For this table I ran VASP with PBE on 9 crystals of space group I-4m2 and took their density, maximum atomic spin moment and mean nearest-neighbour distance from the output.

<table>
<tr><th>crystal</th><th>density (g/cm³)</th><th>max. spin moment of an atom (μB)</th><th>mean nearest-neighbour distance (Å)</th></tr>
<tr><td>CdCu2O3</td><td>6.24</td><td>0.576</td><td>2.029</td></tr>
<tr><td>Zn4CuO5</td><td>5.47</td><td>0.576</td><td>1.996</td></tr>
<tr><td>ZrMnOsW</td><td>13.76</td><td>1.174</td><td>2.732</td></tr>
<tr><td>CoO</td><td>5.50</td><td>2.177</td><td>1.944</td></tr>
<tr><td>FeS</td><td>4.35</td><td>2.279</td><td>2.217</td></tr>
<tr><td>BaFeAuAs2</td><td>7.77</td><td>2.851</td><td>2.748</td></tr>
<tr><td>Sr2MnRePb4</td><td>8.80</td><td>3.525</td><td>3.042</td></tr>
<tr><td>MnS</td><td>3.51</td><td>4.019</td><td>2.374</td></tr>
<tr><td>EuLuCdHg</td><td>9.85</td><td>6.552</td><td>3.273</td></tr>
</table>

I see a general trend: a larger mean nearest-neighbour distance usually comes with a larger maximum atomic spin moment. One case that goes against this is CdCu2O3 and CoO: CdCu2O3 has the larger mean nearest-neighbour distance of the two (2.029 Å against 1.944 Å), yet its maximum atomic spin moment of 0.576 μB is smaller than the 2.177 μB of CoO. Among the 3 crystals that contain oxygen, the mean maximum atomic spin moment is 1.110 μB, compared with 3.400 μB for the remaining ones.

These results don't show which of the crystals can be made. Some of them exist only on paper.